Table of mean nearest-neighbour distance and density of states near the Fermi level for crystals of the CsCl type that contain palladium

The table below gives the mean nearest-neighbour distance and density of states near the Fermi level of 6 crystals of the CsCl type that contain palladium, which I calculated with HSE06 in the unnamed code.

```
crystal  mean nearest-neighbour distance (Å)  DOS within 0.2 eV of the Fermi level (states/eV per atom)
InPd                                    2.83                                                       0.26
TaPd                                    2.78                                                       1.13
GaPd                                    2.67                                                       0.29
AlPd                                    2.64                                                       0.26
CuPd                                    2.60                                                       0.23
LiPd                                    2.58                                                       0.18
```

The mean nearest-neighbour distance ranges from 2.58 Å for LiPd to 2.83 Å for InPd. Crystals with a larger mean nearest-neighbour distance mostly have a higher density of states near the Fermi level as well. InPd goes against this. Its mean nearest-neighbour distance is larger than that of GaPd (2.83 Å against 2.67 Å), yet its density of states near the Fermi level is lower (0.26 states/eV per atom against 0.29 states/eV per atom). Down the group, the mean nearest-neighbour distance grows steadily: AlPd 2.64 Å, GaPd 2.67 Å, InPd 2.83 Å.